# Crystals that contain oxygen: calculated band gaps

The table below collects the calculated band gaps of 20 crystals that contain oxygen, obtained with LDA in PySCF. The structures used here had been relaxed beforehand with PBEsol. As for the mean atomic mass, it follows from the formula and involves no calculation.

| crystal | structure | mean atomic mass (u) | band gap (eV) |
|---|---|---|---|
| SiO2 | rutile | 20.03 | 4.997 |
| Si2N2O | Cmc2_1 | 20.04 | 5.665 |
| TiO2 | P3_221 | 26.62 | 3.270 |
| Ca2SO | P4/mmm | 32.05 | 2.178 |
| LaScAl2O6 | R32 | 33.38 | 3.747 |
| GeO2 | P3_121 | 34.88 | 3.259 |
| CuScO2 | P6_3/mmc | 35.12 | 2.311 |
| LaYAl2O6 | R32 | 37.78 | 4.589 |
| Li2TaNbO6 | R-3 | 38.37 | 2.899 |
| ZnO | zinc blende | 40.69 | 0.597 |
| SrZrO3 | cubic perovskite | 45.37 | 3.147 |
| GaInCu2O4 | P-3m1 | 46.95 | 0.395 |
| GeSnO3 | cubic perovskite | 47.87 | 1.612 |
| BaSiCO | P3m1 | 48.36 | 0.000 |
| SnO2 | P3_221 | 50.24 | 1.705 |
| Ba3ZrSn2O9 | P-3m1 | 58.98 | 2.511 |
| BaGeCO | P3m1 | 59.49 | 0.493 |
| ZrTiPb2O6 | P4mm | 64.95 | 1.665 |
| KHf2BiO6 | P4/mmm | 70.11 | 1.913 |
| BaSnCO | P3m1 | 71.01 | 0.205 |

Of the crystals listed, Si2N2O has the largest band gap, 5.665 eV, and BaSiCO the smallest, 0.000 eV. A larger band gap is, for the most part, accompanied by a lower mean atomic mass. An exception appears with Ba3ZrSn2O9 and ZnO. Although Ba3ZrSn2O9 has the larger band gap (2.511 eV against 0.597 eV), its mean atomic mass of 58.98 u is higher than the 40.69 u of ZnO. A further exception is found for KHf2BiO6 and GaInCu2O4. KHf2BiO6 has the larger band gap (1.913 eV against 0.395 eV), yet its mean atomic mass of 70.11 u is higher than the 46.95 u of GaInCu2O4. Down the series BaSiCO 0.000 eV, BaGeCO 0.493 eV, BaSnCO 0.205 eV, the band gap neither rises nor falls all the way.